The values in the table were obtained from PBEsol calculations in VASP and cover the volume per atom and density of 16 crystals of space group P3m1 that contain carbon. The mean atomic mass was derived from the formula of each crystal rather than calculated.

```
crystal     volume per atom (Å³)  density (g/cm³)  mean atomic mass (u)
Ge2SnPb2C                  24.61            7.763                 115.1
In2CS                      20.59            5.518                  68.4
SiGe4C3                    14.77            4.983                  44.3
Zn3SeC                     14.68            6.498                  57.4
Hf2NbSiC4                  13.82            7.901                  65.8
HfMoC                      13.79           11.495                  95.5
NbC                        13.67            6.374                  52.5
Ti2NbP2C                   13.55            5.365                  43.8
TaNb2WC2                   13.36           11.902                  95.8
NbGeC2                     12.90            6.099                  47.4
TaVC                       12.19           11.078                  81.3
ZrSi3C4                    11.72            3.958                  27.9
Si7C5                      11.67            3.043                  21.4
TaSi3C4                    11.31            5.750                  39.2
Ti3V3Si2C4                 10.96            5.057                  33.4
Ti2SiCN2                    9.01            5.031                  27.3
```

Ge2SnPb2C gave the largest volume per atom of all the crystals listed (24.61 Å³), and Ti2SiCN2 gave the smallest volume per atom (9.01 Å³). A larger volume per atom tended to go with a higher mean atomic mass in this set. The tendency did not hold for SiGe4C3 and TaNb2WC2. Although the volume per atom of SiGe4C3 was larger (14.77 Å³, compared with 13.36 Å³), its mean atomic mass came out lower (44.3 u, compared with 95.8 u).

Whether all of these crystals can be made was not settled by these calculations. Some of them exist only on paper.